Crystals of space group F-43m: density of states near the Fermi level and formation energy

Listed: density of states near the Fermi level and formation energy of 7 crystals of space group F-43m, computed with PBE in GPAW 26.7.0. The mean atomic mass is not a calculated result. It follows from the formula.

| crystal | DOS within 0.2 eV of the Fermi level (states/eV per atom) | mean atomic mass (u) | formation energy (eV/atom) |
|---|---|---|---|
| HfNi5 | 1.13 | 79 | -0.34 |
| K2InTl | 0.24 | 99 | -0.08 |
| GaAg2Pt | 0.34 | 120 | -0.15 |
| ScZrPt4 | 0.71 | 153 | -0.86 |
| ScZrIr4 | 0.71 | 151 | -0.71 |
| GaNiCuPd | 0.54 | 75 | -0.32 |
| TiCu2Ir | 0.67 | 92 | -0.25 |

Where the formation energy is higher, the density of states near the Fermi level is usually lower. Compare HfNi5 (formation energy -0.34 eV/atom, density of states near the Fermi level 1.13 states/eV per atom) with ScZrPt4 (formation energy -0.86 eV/atom, density of states near the Fermi level 0.71 states/eV per atom). HfNi5 has the higher formation energy, yet the higher density of states near the Fermi level. Of all entries, HfNi5 has the highest density of states near the Fermi level (1.13 states/eV per atom) and K2InTl the lowest (0.24 states/eV per atom).